# Volume per atom, effective electron mass and density of crystals of space group Pm

For each of 17 crystals of space group Pm, the workflow calculated the volume per atom, effective electron mass and density with PBEsol, using GPAW. The results are collected in the following table.

| crystal | volume per atom (Å³) | electron mass (mₑ) | density (g/cm³) |
|---|---|---|---|
| CsRbGe2Cl6 | 31.2 | 1.167 | 3.069 |
| Al5SbAsP3 | 22.5 | 0.289 | 3.129 |
| Al8As5P3 | 22.0 | 0.310 | 3.222 |
| CsKGe2Br6 | 34.5 | 0.534 | 3.832 |
| Si8GeSnC10 | 11.1 | 0.329 | 4.021 |
| ZnAl2SiN4 | 10.5 | 0.307 | 4.036 |
| AlInAsP | 24.0 | 0.089 | 4.284 |
| Al2In2SbAsP2 | 25.4 | 0.088 | 4.425 |
| AlGaIn2SeS3 | 21.9 | 0.357 | 4.757 |
| LiAuH2S2 | 15.6 | 0.235 | 4.787 |
| Cd4SeS3 | 25.4 | 0.100 | 5.102 |
| HfSi3Ge2N8 | 12.1 | 0.399 | 5.112 |
| Zr2SiGeO8 | 10.7 | 0.520 | 5.340 |
| BaSrIn2As2 | 30.3 | 0.348 | 5.519 |
| HfGe2N4 | 13.8 | 0.287 | 6.520 |
| Rb2TaNbO6 | 13.3 | 0.527 | 6.767 |
| Zn2Pb2TeSe3 | 27.9 | 0.218 | 6.775 |

Sorting the table by effective electron mass does not bring the density into any recognisable order.